I calculated the density of states near the Fermi level and surface energy of 9 films that contain carbon with PBEsol in GPAW 26.7.0. The results are in the table.

\begin{tabular}{lrrrr}
\hline
crystal & crystal structure & film & DOS within 0.2 eV of the Fermi level (states/eV per atom) & surface energy (J/m²) \\
\hline
TaSi2C3(11-20) & P3m1 & 7.0 Å & 0.374 & 1.4 \\
Hf3C2N(100) & C2/m & 20.5 Å & 0.188 & 1.7 \\
HfTaNbC3(010) & Imm2 & 9.0 Å & 0.228 & 1.7 \\
HfTa2C3(001) & I4/mmm & 13.5 Å & 0.327 & 1.9 \\
Ti2NbCN2(001) & Immm & 9.1 Å & 0.452 & 2.7 \\
TiNb4AlC2(11-20) & P-6m2 & 4.6 Å & 0.844 & 2.8 \\
W2SiC(11-20) & P-6m2 & 7.4 Å & 0.481 & 2.9 \\
Zr2Hf2CN3(11-20) & P-3m1 & 7.9 Å & 0.559 & 3.1 \\
TiTa2VC4(010) & C2/m & 7.7 Å & 0.427 & 3.7 \\
\hline
\end{tabular}

There is a tendency for the density of states near the Fermi level to be higher in crystals whose surface energy is higher. Compare TiTa2VC4(010) with TiNb4AlC2(11-20): surface energy 3.7 J/m² against 2.8 J/m², density of states near the Fermi level 0.427 states/eV per atom against 0.844 states/eV per atom. The surface energy of TiTa2VC4(010) is higher, and still its density of states near the Fermi level is lower. The density of states near the Fermi level ranges from 0.188 states/eV per atom for Hf3C2N(100) to 0.844 states/eV per atom for TiNb4AlC2(11-20).